**Listing of Poisson's ratio, elastic constant C44 and elastic constant C12 for crystals that contain caesium**

Runs with r2SCAN+D3(BJ) in GPAW give the Poisson's ratio, elastic constant C44 and elastic constant C12 of 6 crystals that contain caesium shown below.

```
crystal                     Poisson's ratio  C44 (GPa)  C12 (GPa)
CsCl (CsCl type)                       0.24       11.4         11
CsPbCl3 (cubic perovskite)             0.32        5.4          8
CsI (CsCl type)                        0.24        7.9          7
CsPbBr3 (cubic perovskite)             0.31        4.9          7
CsPbI3 (cubic perovskite)              0.30        4.4          5
CsCl (rock salt)                       0.32        2.7          4
```

The elastic constant C12 ranges from 4 GPa for CsCl (rock salt) to 11 GPa for CsCl (CsCl type). Crystals with a higher elastic constant C12 tend to have a higher elastic constant C44 as well. Exceptions exist, among them CsPbCl3 and CsI. The elastic constant C12 of CsPbCl3 is higher (8 GPa versus 7 GPa), while its elastic constant C44 is lower (5.4 GPa versus 7.9 GPa). In CsPbCl3 8 GPa, CsPbBr3 7 GPa, CsPbI3 5 GPa, only one element changes, moving down its group, and the elastic constant C12 drops with every step.